Here we collect calculated surface energy and mean nearest-neighbour distance for 14 films that contain titanium. The calculations used PBE and were run in VASP.

```
crystal,crystal structure,film,surface energy (J/m²),mean nearest-neighbour distance (Å)
TiO2(010),Pbca,4.6 Å,0.6,1.831
KLaTi2O6(100),I-42m,11.1 Å,0.7,2.007
TiZnO3(11-20),R3c,7.7 Å,0.9,1.857
ZrTiGe2(010),Amm2,7.7 Å,1.5,2.697
HfTiGe2(010),Amm2,7.6 Å,1.6,2.687
TiAlCo2(110),P4/mmm,8.3 Å,1.8,2.460
TiNbSi2(100),Immm,7.1 Å,1.9,2.574
TiNbAl6(010),C2/m,5.8 Å,1.9,2.700
TiMoN2(10-10),P-3m1,7.4 Å,2.0,2.083
Ti2NiPtSi2(010),Pmc2_1,7.2 Å,2.4,2.435
Ti4Al2CN(10-10),P-3m1,7.9 Å,2.5,2.229
TiRu(110),CsCl type,8.7 Å,2.6,2.600
HfTi3N4(010),C2/m,7.7 Å,2.7,2.038
TiWC(11-20),P3m1,4.5 Å,3.2,2.048
```

TiNbAl6(010) has the largest mean nearest-neighbour distance in the table (2.700 Å), and TiO2(010) the smallest (1.831 Å). We see no clear trend connecting the surface energy to the mean nearest-neighbour distance here. Although the mean nearest-neighbour distance of KLaTi2O6(100) (2.007 Å) is close to that of HfTi3N4(010) (2.038 Å), their surface energies differ clearly, at 0.7 J/m² and 2.7 J/m².